## Computed minimum direct gap and electron affinity of some films that contain caesium

The table below lists the minimum direct gap and electron affinity of 18 films that contain caesium, as calculated with HSE06@PBE in GPAW. All structures had first been relaxed with r2SCAN, and the calculations were then done on them.

```json
[
  {"crystal": "Cs3HF2(001)", "crystal structure": "Immm", "film": "6.4 Å", "minimum direct gap (eV)": 4.0, "electron affinity (eV)": 0.648},
  {"crystal": "Cs2O(11-20)", "crystal structure": "R-3m", "film": "6.2 Å", "minimum direct gap (eV)": 2.1, "electron affinity (eV)": 1.364},
  {"crystal": "CsGeBr2Cl(010)", "crystal structure": "Cm", "film": "8.0 Å", "minimum direct gap (eV)": 4.0, "electron affinity (eV)": 2.491},
  {"crystal": "CsLiS(11-20)", "crystal structure": "P6_3/mmc", "film": "6.4 Å", "minimum direct gap (eV)": 2.8, "electron affinity (eV)": 1.565},
  {"crystal": "CsSbF6(11-20)", "crystal structure": "R-3", "film": "3.8 Å", "minimum direct gap (eV)": 8.1, "electron affinity (eV)": 3.061},
  {"crystal": "Cs2PtBr6(110)", "crystal structure": "Fm-3m", "film": "3.8 Å", "minimum direct gap (eV)": 3.0, "electron affinity (eV)": 4.142},
  {"crystal": "CsAuO(100)", "crystal structure": "Cmcm", "film": "11.6 Å", "minimum direct gap (eV)": 2.2, "electron affinity (eV)": 1.364},
  {"crystal": "CsAuBr3(100)", "crystal structure": "I4/mmm", "film": "7.6 Å", "minimum direct gap (eV)": 2.3, "electron affinity (eV)": 4.800},
  {"crystal": "Cs2NaInCl6(110)", "crystal structure": "Fm-3m", "film": "7.4 Å", "minimum direct gap (eV)": 4.6, "electron affinity (eV)": 3.247},
  {"crystal": "Cs2SnBr6(111)", "crystal structure": "Fm-3m", "film": "18.7 Å", "minimum direct gap (eV)": 2.6, "electron affinity (eV)": 4.461},
  {"crystal": "CsI3(001)", "crystal structure": "Pnma", "film": "15.7 Å", "minimum direct gap (eV)": 2.8, "electron affinity (eV)": 3.826},
  {"crystal": "Cs2PtI6(111)", "crystal structure": "Fm-3m", "film": "13.0 Å", "minimum direct gap (eV)": 1.6, "electron affinity (eV)": 4.488},
  {"crystal": "Cs3BrCl2(11-20)", "crystal structure": "P-3m1", "film": "9.9 Å", "minimum direct gap (eV)": 5.0, "electron affinity (eV)": 1.121},
  {"crystal": "CsRbO2(100)", "crystal structure": "Imm2", "film": "6.3 Å", "minimum direct gap (eV)": 2.1, "electron affinity (eV)": 1.107},
  {"crystal": "CsCdBr3(10-10)", "crystal structure": "P6_3/mmc", "film": "6.6 Å", "minimum direct gap (eV)": 4.3, "electron affinity (eV)": 2.181},
  {"crystal": "Cs2Se(001)", "crystal structure": "Pnma", "film": "21.4 Å", "minimum direct gap (eV)": 2.4, "electron affinity (eV)": 1.080},
  {"crystal": "CsLuS2(11-20)", "crystal structure": "R-3m", "film": "5.9 Å", "minimum direct gap (eV)": 2.9, "electron affinity (eV)": 1.687},
  {"crystal": "Cs2SnCl6(110)", "crystal structure": "Fm-3m", "film": "11.0 Å", "minimum direct gap (eV)": 4.1, "electron affinity (eV)": 4.053}
]
```

No crystal in the table exceeds CsSbF6(11-20) in minimum direct gap, which reaches 8.1 eV there, and none falls below Cs2PtI6(111), at 1.6 eV. Ordering the crystals by electron affinity does not bring any evident order to their minimum direct gap. Dividing the table into the 3 crystals that contain oxygen and those that do not gives mean minimum direct gap values of 2.1 eV and 3.6 eV respectively. Although Cs3BrCl2(11-20) and CsRbO2(100) are almost alike in electron affinity (1.121 eV against 1.107 eV), they are clearly apart in minimum direct gap, with 5.0 eV and 2.1 eV.